## Computed values of band gap, density and lattice parameter a for crystals of space group Fm-3m that contain fluorine

For 10 crystals of space group Fm-3m that contain fluorine, the band gap, density and lattice parameter a were calculated with optB88-vdW, using CP2K 2026.2, and the results are collected in the following table. Unlike the other columns, the mean atomic mass is obtained from the formula alone and was not calculated.

| crystal | band gap (eV) | density (g/cm³) | a (Å) | mean atomic mass (u) |
|---|---|---|---|---|
| K2NaAlF6 | 7.3 | 3.01 | 8.1123 | 24.2 |
| K2NaRhF6 | 2.0 | 3.62 | 8.3601 | 31.8 |
| K2NaScF6 | 7.1 | 2.87 | 8.4402 | 26.0 |
| K2NaInF6 | 5.4 | 3.45 | 8.5952 | 33.0 |
| LuYF6 | 6.4 | 3.88 | 8.6511 | 47.2 |
| Cs2SBrF6 | 0.0 | 3.92 | 9.4104 | 49.2 |
| Cs2SeBrF6 | 0.0 | 4.04 | 9.6040 | 53.9 |
| K2TeBrF6 | 0.0 | 2.84 | 9.7825 | 40.0 |
| Rb2TeBrF6 | 0.0 | 3.47 | 9.8046 | 49.2 |
| Cs2TeBrF6 | 0.0 | 3.97 | 9.9433 | 58.7 |

The 5 crystals that contain bromine have a mean band gap of 0.0 eV, whereas the mean for the others is 5.6 eV. On the whole, a larger band gap is accompanied by a smaller lattice parameter a, though some exceptions occur. An exception to this is found in LuYF6 and K2NaRhF6. The band gap of LuYF6 is larger (6.4 eV against 2.0 eV), yet its lattice parameter a is larger, at 8.6511 Å compared with 8.3601 Å. Whether all of these crystals can actually be made is not shown by calculations of this kind, and some exist only on paper.